For this report I calculated the maximum zone-centre phonon frequency without LO shift and mean nearest-neighbour distance of 14 crystals of two elements, using PET-MAD-S 1.6+D3(BJ) in UPET, and the results are gathered in the table below.

```
crystal,structure,"max. phonon at Γ, no LO shift (cm⁻¹)",mean nearest-neighbour distance (Å)
InSb,zinc blende,179,2.817
AlSb,zinc blende,311,2.664
GaSb,zinc blende,227,2.643
ZrS2,CdI2 type,324,2.566
GaSe,R3m,305,2.448
GaSe,C2/m,312,2.447
MoS2,P6_3/mmc,444,2.404
SiSe2,Ibam,510,2.279
SiS2,P4_2/nmc,643,2.147
ZrO2,P4_2/nmc,653,2.070
PtO2,CdI2 type,566,2.029
AlN,zinc blende,669,1.886
SiC,P6_3mc,916,1.879
RbN3,P4/mmm,2165,1.650
```

The data suggest that the maximum zone-centre phonon frequency without LO shift tends to decrease as the mean nearest-neighbour distance increases, even if not every crystal follows this. AlSb goes against this. Its mean nearest-neighbour distance is larger than that of GaSb (2.664 Å against 2.643 Å), yet its maximum zone-centre phonon frequency without LO shift is higher (311 cm⁻¹ against 227 cm⁻¹).